### Computed density, formation energy and mean nearest-neighbour distance for crystals of space group Ama2

This report covers 14 crystals of space group Ama2. Their density, formation energy and mean nearest-neighbour distance were obtained from r2SCAN calculations carried out in VASP 6.6.1 and are given in the following table. It should be stated that the mean atomic mass follows from the formula alone and is not a calculated quantity.

| crystal | mean atomic mass (u) | density (g/cm³) | formation energy (eV/atom) | mean nearest-neighbour distance (Å) |
|---|---|---|---|---|
| Ta2NbSb | 144 | 13.036 | -0.222 | 2.713 |
| TaNb2Sb | 122 | 11.040 | -0.293 | 2.713 |
| Cu2HgSnTe4 | 120 | 6.564 | -0.179 | 2.644 |
| CdCu2SnTe4 | 109 | 5.963 | -0.264 | 2.647 |
| CdAg2SnTe2Se2 | 108 | 5.712 | -0.254 | 2.678 |
| Zn2SnPbAs4 | 95 | 6.048 | -0.179 | 2.513 |
| Cd2SiSnAs4 | 84 | 5.306 | -0.160 | 2.448 |
| MgAg2GeSe4 | 79 | 5.010 | -0.426 | 2.479 |
| Zn2SiSnAs4 | 72 | 5.093 | -0.210 | 2.410 |
| In2CdS4 | 67 | 4.251 | -0.754 | 2.467 |
| ZnAg2SnS4 | 66 | 4.775 | -0.471 | 2.398 |
| MgGa2SiAs4 | 61 | 4.402 | -0.385 | 2.401 |
| ZnIn2S4 | 60 | 4.147 | -0.806 | 2.401 |
| Zn2GaAgS4 | 55 | 4.397 | -0.757 | 2.315 |

The values of density are bounded by those of Ta2NbSb and ZnIn2S4, at 13.036 g/cm³ and 4.147 g/cm³ respectively. On the whole, density and mean atomic mass move in the same direction across the table, although individual crystals depart from this. The comparison of MgGa2SiAs4 with In2CdS4 runs against this tendency. Although the density of MgGa2SiAs4 is higher, at 4.402 g/cm³ compared with 4.251 g/cm³, its mean atomic mass of 61 u is lower than the 67 u of In2CdS4. Its heavier atoms notwithstanding, In2CdS4 is less dense than MgGa2SiAs4. The explanation lies in the volume per atom, which is 26.25 Å³ for In2CdS4 and 23.17 Å³ for MgGa2SiAs4. Taking separately the 4 crystals that contain sulfur, one obtains a mean density of 4.393 g/cm³. The other crystals give a mean of 6.817 g/cm³. Calculations of this type do not indicate whether each of these crystals can be synthesised. Some are known only on paper.